The table below lists the work function, surface energy and mean nearest-neighbour distance of 13 films that contain silicon, all calculated with PBEsol in the unnamed plane-wave code.

```
crystal             crystal structure    film  work function (eV)  surface energy (J/m²)  mean nearest-neighbour distance (Å)
Si3Ge3Sn2C2(11-20)                R3m   3.7 Å               4.506                   0.53                               2.1002
Co4SiGe3(010)                      Cm   5.5 Å               4.816                   1.96                               2.2862
Ti2CoNi2Si4(11-20)               P3m1   5.8 Å               4.419                   2.22                               2.2874
ZrCo6Si6(10-11)                P6/mmm   7.3 Å               5.032                   2.32                               2.3228
NiIr2Si6(100)                  I4/mmm   7.9 Å               4.937                   1.57                               2.3567
PdSi(100)                        Pnma  13.9 Å               4.946                   1.82                               2.4126
TiSi(001)                        Pnma   5.0 Å               4.360                   2.65                               2.4546
TiPtSi(001)                      Pnma   7.3 Å               4.316                   2.52                               2.4691
TiSiGe(001)                      C2/c   4.3 Å               3.952                   1.79                               2.4997
VW2Si6(010)                      C2/m   4.5 Å               4.561                   2.41                               2.5044
ZrHfSi2(010)                   P2_1/m   3.8 Å               3.984                   2.15                               2.5558
HfTa2Si6(001)                    C222  19.9 Å               4.251                   2.63                               2.5815
SrSi2(001)                     P4_332   8.1 Å               3.626                   0.97                               2.6223
```

There is a clear tendency here for a larger work function to come with a smaller mean nearest-neighbour distance. Not every crystal fits. PdSi(100) has a work function of 4.946 eV and Si3Ge3Sn2C2(11-20) one of 4.506 eV, so the work function of PdSi(100) is larger. Yet the mean nearest-neighbour distance of PdSi(100) is larger: 2.4126 Å against 2.1002 Å. No crystal in the table exceeds the mean nearest-neighbour distance of SrSi2(001), at 2.6223 Å, and none falls below that of Si3Ge3Sn2C2(11-20), at 2.1002 Å.